Below are the Young's modulus and volume per atom of 14 crystals that contain lithium. We calculated them with PET-OMAD-S, using UPET. Unlike the other values, the mean atomic mass is simply worked out from the formula. Not all of these crystals are known to be makeable. Some exist only on paper, and these calculations do not settle the matter.

<table>
<tr><th>crystal</th><th>mean atomic mass (u)</th><th>Young's modulus (GPa)</th><th>volume per atom (Å³)</th></tr>
<tr><td>Na2LiCo3O6 (C2/m)</td><td>27.14</td><td>233</td><td>8.9</td></tr>
<tr><td>LiAlC (P6_3/mmc)</td><td>15.31</td><td>117</td><td>11.8</td></tr>
<tr><td>LiMgP (Pnma)</td><td>20.74</td><td>94</td><td>17.9</td></tr>
<tr><td>LiPtClO6 (P312)</td><td>37.05</td><td>75</td><td>10.6</td></tr>
<tr><td>LiCd2Pt (Heusler)</td><td>106.71</td><td>63</td><td>16.7</td></tr>
<tr><td>LiZn2Au (Heusler)</td><td>83.67</td><td>60</td><td>14.3</td></tr>
<tr><td>Li7Ge2 (Cmmm)</td><td>21.54</td><td>58</td><td>14.8</td></tr>
<tr><td>Li3Ge (Fm-3m)</td><td>23.36</td><td>53</td><td>14.7</td></tr>
<tr><td>LiH (P6_3/mmc)</td><td>3.97</td><td>37</td><td>9.0</td></tr>
<tr><td>NaSrLiGeS4 (I-4)</td><td>39.80</td><td>35</td><td>21.7</td></tr>
<tr><td>Li3As (Cu3Au type)</td><td>23.94</td><td>33</td><td>14.7</td></tr>
<tr><td>KLi3I4 (Pm-3m)</td><td>70.94</td><td>25</td><td>31.3</td></tr>
<tr><td>NaLiAg6I8 (F-43m)</td><td>105.77</td><td>12</td><td>34.6</td></tr>
<tr><td>Ba3Li (Fm-3m)</td><td>104.73</td><td>9</td><td>47.6</td></tr>
</table>

The Young's modulus ranges from 9 GPa for Ba3Li to 233 GPa for Na2LiCo3O6. On the whole, a crystal with a larger volume per atom has a lower Young's modulus. This is a tendency, not a law. LiMgP and LiH break the pattern. With 17.9 Å³ against 9.0 Å³, LiMgP has the larger volume per atom. Its Young's modulus of 94 GPa is higher than the 37 GPa of LiH.